Crystals that contain silicon: volume per atom, density and formation energy

For 12 crystals that contain silicon, the volume per atom, density and formation energy were calculated with r2SCAN+D3(BJ)-ATM using the unnamed code. The results are given in the table. The mean atomic mass in the table is determined by the composition alone and is not an output of the calculations.

| crystal | structure | volume per atom (Å³) | density (g/cm³) | formation energy (eV/atom) | mean atomic mass (u) |
|---|---|---|---|---|---|
| SiO2 | P4_2/mnm | 7.7 | 4.29 | -2.93 | 20 |
| TiSi3O8 | I-42d | 18.3 | 1.96 | -3.04 | 22 |
| TiSiN2O | P2_1 | 13.9 | 2.87 | -1.90 | 24 |
| MgZnSi2O6 | I222 | 13.9 | 2.89 | -2.74 | 24 |
| Ti3MoSi2C6 | C2 | 12.1 | 4.22 | -0.07 | 31 |
| SiGeSn2O8 | Imm2 | 10.3 | 6.28 | -2.06 | 39 |
| CdCu3SiSnO8 | R3m | 11.1 | 6.16 | -1.40 | 41 |
| ZrTi2VSi4 | Pmmm | 14.7 | 4.95 | -0.47 | 44 |
| Si2GeSnC2 | P3m1 | 15.4 | 4.89 | 0.35 | 45 |
| HfTiSi3Ge | C2 | 15.3 | 6.94 | -0.48 | 64 |
| HfTi2Ta2Si5 | R3m | 17.0 | 7.60 | -0.34 | 78 |
| WSiGe | I4mm | 14.1 | 11.17 | -0.11 | 95 |

Crystals with a higher density tend to have a higher mean atomic mass, although not without exception. An exception is SiGeSn2O8: its density is higher than that of Si2GeSnC2 (6.28 g/cm³ against 4.89 g/cm³), yet its mean atomic mass is lower (39 u against 45 u). Since density is mean atomic mass over volume per atom, Si2GeSnC2 is less dense than SiGeSn2O8 despite its heavier atoms: they take up more room (15.4 Å³ against 10.3 Å³). The density ranges from 1.96 g/cm³ for TiSi3O8 to 11.17 g/cm³ for WSiGe. The mean density is 7.32 g/cm³ over the 4 entries that contain germanium and 4.37 g/cm³ over all other entries.